Listed here are 20 point defects in crystals that contain nickel with their distance to the site's neighbours and density of states near the Fermi level. The values come from calculations with PBEsol, run in VASP.

\begin{tabular}{lrrrr}
\hline
crystal & crystal structure & defect & mean distance to neighbours (Å) & DOS within 0.4 eV of the Fermi level (states/eV per atom) \\
\hline
CoNi3Si2 & Pmc2\_1 & As-doped, cell of 24 atoms & 2.42 & 0.49 \\
Ti2Ni & antifluorite & Mn-doped, cell of 24 atoms & 2.45 & 1.51 \\
ZrNi2 & cubic Laves & Pt-doped, cell of 24 atoms & 2.51 & 1.02 \\
ZrNi & Cmcm & 8.33\% Mn & 2.66 & 0.83 \\
LaNi5 & P6/mmm & 25\% K & 3.06 & 1.17 \\
ZrNi5 & F-43m & 20\% Ag & 2.83 & 0.69 \\
AlNi & R-3m & Zn-doped, cell of 32 atoms & 2.59 & 0.50 \\
Ni4Si3Ge & R3 & 25\% Pd & 2.66 & 0.40 \\
Co3NiSi4 & R3 & 12.5\% Al & 2.55 & 0.29 \\
Cd3Ni & Cu3Au type & 8.33\% Au & 2.87 & 0.45 \\
ZrAlNi & P-62m & 11.1\% Au & 2.56 & 0.58 \\
NiCu3Ag2Sn2 & Amm2 & 25\% Bi & 2.89 & 0.38 \\
NiPt3Si4 & Pm & 25\% As & 2.64 & 0.34 \\
Al5Ni & C2/m & 20\% Ge, +4.5\% biaxial strain in the (001) plane & 2.82 & 0.43 \\
NiSi & P2\_13 & 6.25\% Bi & 2.79 & 0.35 \\
NiS2 & Pa-3 & Co-doped, cell of 24 atoms & 2.27 & 0.71 \\
Al5Ni2Cu3 & Cm & 25\% Co & 2.56 & 0.33 \\
FeNiAs4 & R-3m & Al-doped, cell of 24 atoms & 2.64 & 0.50 \\
CoNi3Si8 & Cmmm & Ru-doped, cell of 24 atoms & 2.38 & 0.22 \\
Fe2Ni & CdI2 type & Cu-doped, cell of 27 atoms & 2.45 & 1.28 \\
\hline
\end{tabular}

No clear relation between density of states near the Fermi level and distance to the site's neighbours appears in this table. Mn-doped Ti2Ni shows the highest density of states near the Fermi level in the table (1.51 states/eV per atom), while Ru-doped CoNi3Si8 shows the lowest (0.22 states/eV per atom). The 6 crystals that contain silicon have a mean density of states near the Fermi level of 0.35 states/eV per atom. The others average 0.74 states/eV per atom.